Crystals of four elements: refractive index and effective hole mass

This table covers 13 crystals of four elements. It shows refractive index and effective hole mass. Each value is a PBEsol result from VASP.

```
crystal     structure  long-wavelength refractive index  hole mass (mₑ)
HfGeN2O            Cc                              2.04           2.972
SrCaC2O6          R-3                              1.65           2.511
ZrHfSi2O8       I-4m2                              2.02           2.362
MgZnSi2O6          R3                              1.87           2.224
La2TaNbO8          P2                              2.21           1.867
HfSnN2F2        P-4m2                              2.48           1.570
BaSrHN             Cm                              2.67           1.455
La2MgHfO6         R-3                              2.18           1.067
Sc2AlIn3N6       C2/m                              2.97           0.543
MgZn2SeS2        Imm2                              2.38           0.419
Cs2AgAsCl6      Fm-3m                              2.31           0.369
Zn2BeSe2S        Imm2                              2.57           0.328
Al2GaAs2P       I-4m2                              3.20           0.219
```

Compare the two ends. Al2GaAs2P shows the highest refractive index, 3.20. SrCaC2O6 shows the lowest refractive index, 1.65. There is a tendency here. Crystals with a larger effective hole mass mostly show a lower refractive index.

Take BaSrHN and Cs2AgAsCl6. BaSrHN has the larger effective hole mass, 1.455 mₑ against 0.369 mₑ. But its refractive index is higher, 2.67 against 2.31. Another case goes against the trend. Compare HfGeN2O with MgZnSi2O6. For effective hole mass, HfGeN2O leads with 2.972 mₑ, while MgZnSi2O6 has 2.224 mₑ. For refractive index, the order does not follow: HfGeN2O has 2.04, MgZnSi2O6 has 1.87, so the value for HfGeN2O is higher. A mean refractive index of 2.00 holds for the 6 crystals that contain oxygen. The remaining crystals average 2.65.